## How films with (110) faces that contain tantalum differ in mean nearest-neighbour distance and surface energy

Here are 14 films with (110) faces that contain tantalum, with their mean nearest-neighbour distance and surface energy as calculated with PET-MAD-S 1.6 using UPET 0.3.1.

| crystal | crystal structure | film | mean nearest-neighbour distance (Å) | surface energy (J/m²) |
|---|---|---|---|---|
| Ta2V3CN4(110) | I4/mmm | 4.2 Å | 2.047 | 1.01 |
| TaGaO4(110) | I4_1/amd | 4.5 Å | 1.924 | 1.08 |
| Ta2VC3(110) | I4/mmm | 6.6 Å | 2.103 | 1.61 |
| TiTa2C3(110) | I4/mmm | 8.8 Å | 2.124 | 1.65 |
| TiTaNb2C4(110) | P4mm | 6.6 Å | 2.146 | 1.67 |
| HfTaC2(110) | P4/mmm | 6.8 Å | 2.219 | 1.74 |
| TaNbC2(110) | P4/mmm | 4.4 Å | 2.176 | 1.82 |
| Ta2AlCu(110) | Pmmm | 9.3 Å | 2.724 | 2.25 |
| TaNb3(110) | Fm-3m | 7.0 Å | 2.792 | 2.28 |
| Ta(110) | bcc | 7.0 Å | 2.784 | 2.58 |
| ScTaRu2(110) | Heusler | 6.7 Å | 2.661 | 2.61 |
| Ta2V(110) | I4/mmm | 6.7 Å | 2.648 | 2.71 |
| TaAlRu2(110) | P4/mmm | 6.6 Å | 2.604 | 2.78 |
| Ta2W2Mo(110) | I4mm | 9.1 Å | 2.678 | 3.05 |

TaNb3(110) tops the list for mean nearest-neighbour distance with 2.792 Å, while TaGaO4(110) comes last with 1.924 Å. By and large, the larger the mean nearest-neighbour distance, the higher the surface energy. Not every pair fits. With a mean nearest-neighbour distance of 2.724 Å, Ta2AlCu(110) is ahead of TaAlRu2(110) at 2.604 Å, but its surface energy of 2.25 J/m² is lower than the 2.78 J/m² of TaAlRu2(110).